Listed are 15 crystals that contain germanium with their density, mean nearest-neighbour distance and maximum zone-centre phonon frequency without LO shift, as calculated with PBEsol in the unnamed code.

| crystal | structure | density (g/cm³) | mean nearest-neighbour distance (Å) | max. phonon at Γ, no LO shift (cm⁻¹) |
|---|---|---|---|---|
| W3Ge4 | I4/mmm | 13.353 | 2.639 | 265.26 |
| YPt2Ge2 | P4/nmm | 11.436 | 2.602 | 264.51 |
| WSiGe | P3_212 | 11.174 | 2.602 | 359.40 |
| Th2SiGe | Pmc2_1 | 9.693 | 2.881 | 270.95 |
| TaSiGe2 | R-3m | 8.756 | 2.575 | 270.32 |
| Hf3GeO8 | Cmmm | 8.701 | 1.983 | 795.17 |
| GePb4 | R-3m | 8.032 | 2.838 | 161.27 |
| ZnCu2GeSe4 | I-42m | 5.636 | 2.386 | 260.13 |
| CdGeAsP | R3m | 5.005 | 2.448 | 302.72 |
| Si3Ge3Sn2 | P3m1 | 4.584 | 2.465 | 440.74 |
| GeO2 | P3_221 | 4.246 | 1.754 | 902.46 |
| SiGeSnCO8 | Imm2 | 4.224 | 1.578 | 2424.06 |
| SiGe | P6_3mc | 3.940 | 2.395 | 407.92 |
| K2GeF6 | P-3m1 | 3.426 | 2.045 | 583.34 |
| Ti3GeO8 | P312 | 2.059 | 1.776 | 1015.15 |

The mean nearest-neighbour distance ranges from 1.578 Å for SiGeSnCO8 to 2.881 Å for Th2SiGe. In most cases the mean nearest-neighbour distance is smaller where the maximum zone-centre phonon frequency without LO shift is higher. The tendency does not hold for WSiGe and ZnCu2GeSe4: the maximum zone-centre phonon frequency without LO shift of WSiGe is higher (359.40 cm⁻¹ against 260.13 cm⁻¹), while its mean nearest-neighbour distance is larger (2.602 Å against 2.386 Å).

Some of these crystals exist only on paper, and calculations of this kind cannot show whether all of them can be made.